So far, 12 crystals that contain molybdenum have been calculated with PBE+D3(BJ) in GPAW 26.7.0, and their volume per atom and density are listed in the table.

| crystal | volume per atom (Å³) | density (g/cm³) |
|---|---|---|
| W3MoTe4Se4 (Cm) | 21.949 | 9.29 |
| PtMoTe2S2 (P-6m2) | 20.716 | 8.15 |
| WMoSe4 (P2_1/m) | 20.236 | 8.15 |
| TaMoSe4 (Cm) | 20.197 | 8.12 |
| WMo2SnSe8 (P-6m2) | 20.892 | 7.46 |
| Mo4Se5S3 (Cm) | 18.790 | 6.44 |
| WMo3Se2S6 (Pm) | 17.909 | 6.35 |
| MoSnSe3S (P3m1) | 21.379 | 6.26 |
| TaMo2SnSe3S5 (P3m1) | 19.672 | 6.25 |
| Mo4SeS7 (P3m1) | 17.540 | 5.42 |
| Ti2WMoS8 (P3m1) | 17.769 | 4.92 |
| TiNbMo2S8 (P3m1) | 17.823 | 4.57 |

Where the density is higher, the volume per atom is usually larger too. Against this trend, TaMoSe4 has a higher density than MoSnSe3S (8.12 g/cm³ and 6.26 g/cm³), but its volume per atom of 20.197 Å³ is smaller than the 21.379 Å³ of MoSnSe3S. Dividing the mean atomic mass by the volume per atom yields the density. If mass is given in u and volume in Å³, the factor 1.6605 turns it into g/cm³.